Here are 14 crystals that contain tellurium with their mean nearest-neighbour distance and density. None of these numbers were measured. They come from PBEsol calculations run in GPAW. The mean atomic mass is bookkeeping. It follows from the formula of each crystal.

| crystal | structure | mean atomic mass (u) | mean nearest-neighbour distance (Å) | density (g/cm³) |
|---|---|---|---|---|
| Hf2TeN2 | Immm | 103 | 2.29 | 9.0 |
| GaAgTeSe | Cc | 96 | 2.53 | 5.9 |
| Cd4TeSe3 | P-43m | 102 | 2.66 | 5.7 |
| Zn2AlCuTe4 | I-4 | 91 | 2.58 | 5.6 |
| Li2Nb3TeS6 | Amm2 | 51 | 2.47 | 4.4 |
| Sn4Pb4TeSe3S4 | R3m | 112 | 2.91 | 7.1 |
| Na2Li2TeSe3 | P3m1 | 53 | 2.72 | 3.8 |
| Ge3Te2Se | C2/m | 92 | 2.85 | 6.3 |
| ReSnTe2S2 | Imm2 | 104 | 2.52 | 6.4 |
| Mn4Te3Se | P-6m2 | 85 | 2.71 | 7.1 |
| GaCuTe2 | P4/mmm | 97 | 2.77 | 7.4 |
| CdCu2SnTe4 | I-42m | 109 | 2.61 | 6.1 |
| Al6Te7 | P2_1/m | 81 | 2.74 | 5.3 |
| Cu3BiTe4 | Fmm2 | 114 | 2.58 | 6.8 |

The mean nearest-neighbour distance ranges from 2.29 Å for Hf2TeN2 up to 2.91 Å for Sn4Pb4TeSe3S4. Does the mean nearest-neighbour distance follow the density here? Not in any clear way.